This memo covers 7 films that contain phosphorus. Their band gap and electron affinity were calculated with the unnamed code using PBEsol, and the results are tabulated below.

| crystal | crystal structure | film | band gap (eV) | electron affinity (eV) |
|---|---|---|---|---|
| Al2SbP(11-20) | P3m1 | 6.1 Å | 0.47 | 4.63 |
| InBP2(11-20) | R3m | 9.1 Å | 0.24 | 4.54 |
| Al2InAsP2(11-20) | P3m1 | 10.0 Å | 0.93 | 4.51 |
| Al4SbP3(11-20) | R3m | 8.0 Å | 0.80 | 4.41 |
| AlInP2(110) | Pmc2_1 | 10.4 Å | 1.50 | 3.96 |
| Cs4CdAsP(11-20) | R3m | 9.3 Å | 0.42 | 2.13 |
| K4ZnP2(11-20) | R-3m | 11.2 Å | 0.64 | 2.10 |

The electron affinity ranges from 2.10 eV for K4ZnP2(11-20) to 4.63 eV for Al2SbP(11-20). In this table there is no clear relationship between electron affinity and band gap.